### Calculated density, mean nearest-neighbour distance and bulk modulus for crystals of two elements

For 12 crystals of two elements, the density, mean nearest-neighbour distance and bulk modulus were computed at the revPBE level in SIESTA and are listed here. Unlike the other columns, the mean atomic mass followed directly from the formula.

<table>
<tr><th>crystal</th><th>structure</th><th>density (g/cm³)</th><th>mean nearest-neighbour distance (Å)</th><th>bulk modulus (GPa)</th><th>mean atomic mass (u)</th></tr>
<tr><td>TaC</td><td>rock salt</td><td>14.153</td><td>2.25</td><td>318</td><td>96.5</td></tr>
<tr><td>CuPt3</td><td>Cu3Au type</td><td>17.942</td><td>2.77</td><td>203</td><td>162.2</td></tr>
<tr><td>MnPt3</td><td>Cu3Au type</td><td>17.246</td><td>2.79</td><td>195</td><td>160.0</td></tr>
<tr><td>TaNb</td><td>CsCl type</td><td>12.311</td><td>2.88</td><td>184</td><td>136.9</td></tr>
<tr><td>TaNb</td><td>Cmmm</td><td>12.293</td><td>2.88</td><td>182</td><td>136.9</td></tr>
<tr><td>Pd3Pt</td><td>Cu3Au type</td><td>13.763</td><td>2.80</td><td>179</td><td>128.6</td></tr>
<tr><td>HgO</td><td>rock salt</td><td>11.819</td><td>2.48</td><td>114</td><td>108.3</td></tr>
<tr><td>HgO</td><td>wurtzite</td><td>9.592</td><td>2.29</td><td>82</td><td>108.3</td></tr>
<tr><td>AlAs</td><td>wurtzite</td><td>3.508</td><td>2.50</td><td>64</td><td>51.0</td></tr>
<tr><td>Li3Hg</td><td>Fm-3m</td><td>5.424</td><td>2.80</td><td>33</td><td>55.4</td></tr>
<tr><td>BaSr3</td><td>Fm-3m</td><td>3.046</td><td>4.14</td><td>19</td><td>100.0</td></tr>
<tr><td>NaBr</td><td>P6_3/mmc</td><td>2.413</td><td>2.98</td><td>14</td><td>51.4</td></tr>
</table>

There was a general trend in the table for the bulk modulus to be higher when the density was higher. An exception to this was found in CuPt3 compared with TaC: 17.942 g/cm³ against 14.153 g/cm³ for the density, which is higher for CuPt3, but 203 GPa against 318 GPa for the bulk modulus, which is lower for CuPt3. For the 3 crystals that contain tantalum, the mean bulk modulus came to 228 GPa, compared with 100 GPa for the others. The highest bulk modulus in the table was found for TaC, at 318 GPa. The lowest bulk modulus was that of NaBr, at 14 GPa.